### Computed density of states near the Fermi level and work function for films with (110) faces

What the table holds is the density of states near the Fermi level and work function of 15 films with (110) faces, and every value comes from a PBEsol calculation run in Quantum ESPRESSO 7.5. These calculations start from structures relaxed earlier with another method, namely PBE.

```
crystal          crystal structure                     film  DOS within 0.2 eV of the Fermi level (states/eV per atom)  work function (eV)
Pd(110)                          –  12 Å, Pd at the surface                                                        2.3                 4.9
V(110)                         bcc                    8.5 Å                                                        1.6                 4.9
Hf2CuPt(110)                     –   9 Å, Cu at the surface                                                        0.9                 4.1
Hf4CuAuPt2(110)                  –   9 Å, Au at the surface                                                        0.8                 4.2
Li3Y2Ag5(110)                    –   11 Å, Y at the surface                                                        0.7                 3.0
TaC(110)                 rock salt                    4.8 Å                                                        0.7                 4.3
TiN(110)                 rock salt                    4.5 Å                                                        0.6                 3.3
In(110)                        bcc                   10.8 Å                                                        0.5                 3.8
AlNi(110)                CsCl type                   12.3 Å                                                        0.5                 4.9
Al6Co(110)                    Immm                   11.3 Å                                                        0.5                 4.3
TiC(110)                 rock salt                   12.3 Å                                                        0.4                 4.0
NiSi(110)                     Pnma                    8.4 Å                                                        0.3                 4.7
HfTiCN(110)                 P4/mmm                    9.0 Å                                                        0.3                 3.3
B3SbP2(110)                      –  10 Å, Sb at the surface                                                        0.2                 4.1
TlAs(110)              zinc blende                   13.5 Å                                                        0.0                 4.6
```

As for density of states near the Fermi level and work function, I can't see a clear link between them in these numbers. Here's one grouping: 3 crystals that contain titanium, with a mean work function of 3.5 eV, and the others, with a mean of 4.3 eV.